**Calculated ionisation energy, mean nearest-neighbour distance and minimum direct gap of sheets that contain hafnium**

The data set covers 6 sheets that contain hafnium. Their ionisation energy, mean nearest-neighbour distance and minimum direct gap are computed values, from LDA calculations run in GPAW.

| crystal | form | ionisation energy (eV) | mean nearest-neighbour distance (Å) | minimum direct gap (eV) |
|---|---|---|---|---|
| HfO2 | 2 layers | 8.190 | 2.077 | 4.934 |
| ZrHfS4 | single layer | 6.447 | 2.513 | 0.951 |
| Hf2Se3S | single layer | 5.702 | 2.569 | 0.435 |
| Hf3Se5S | single layer | 5.657 | 2.588 | 0.552 |
| Zr2HfSe6 | single layer | 5.624 | 2.637 | 1.083 |
| ZrHfP2I2 | single layer | 4.798 | 2.699 | 0.878 |

Of the crystals listed, HfO2 has the smallest mean nearest-neighbour distance (2.077 Å) and ZrHfP2I2 the largest (2.699 Å). The ranking by ionisation energy is the exact reverse of the ranking by mean nearest-neighbour distance for every entry in the table.